We consider here 12 crystals of two elements, whose density of states near the Fermi level and Fermi velocity were computed with r2SCAN in VASP and are listed in the table that follows. The crystal structures had previously been relaxed with PBE. It should be borne in mind that the mean atomic mass follows from the formula rather than from the calculations.

| crystal | structure | DOS within 0.2 eV of the Fermi level (states/eV per atom) | mean atomic mass (u) | mean Fermi velocity (×10⁵ m/s) |
|---|---|---|---|---|
| ZnNi | P4/mmm | 0.301 | 62 | 7.3 |
| AlCu | CsCl type | 0.313 | 45 | 9.2 |
| Ga3Au | Fm-3m | 0.329 | 102 | 11.5 |
| GaSb | I-4m2 | 0.367 | 96 | 12.7 |
| SiPb | rock salt | 0.563 | 118 | 13.6 |
| InSb | Pmmn | 0.585 | 118 | 8.0 |
| PdO2 | fluorite | 0.603 | 46 | 4.0 |
| Ti2C | R-3m | 0.644 | 36 | 3.0 |
| AgW | Cmmm | 0.653 | 146 | 6.0 |
| ZnNi | R-3m | 0.733 | 62 | 4.3 |
| CoPd | CsCl type | 0.746 | 83 | 4.1 |
| NiPt | P4/mmm | 1.031 | 127 | 4.0 |

No crystal in the table exceeds SiPb in Fermi velocity (13.6 ×10⁵ m/s), and none falls below Ti2C (3.0 ×10⁵ m/s). On the whole, crystals with a higher density of states near the Fermi level have a lower Fermi velocity, though the tendency is not without exceptions. Compare SiPb with ZnNi (P4/mmm): the density of states near the Fermi level is higher for SiPb (0.563 states/eV per atom, against 0.301 states/eV per atom), whereas the Fermi velocity is higher (13.6 ×10⁵ m/s, against 7.3 ×10⁵ m/s).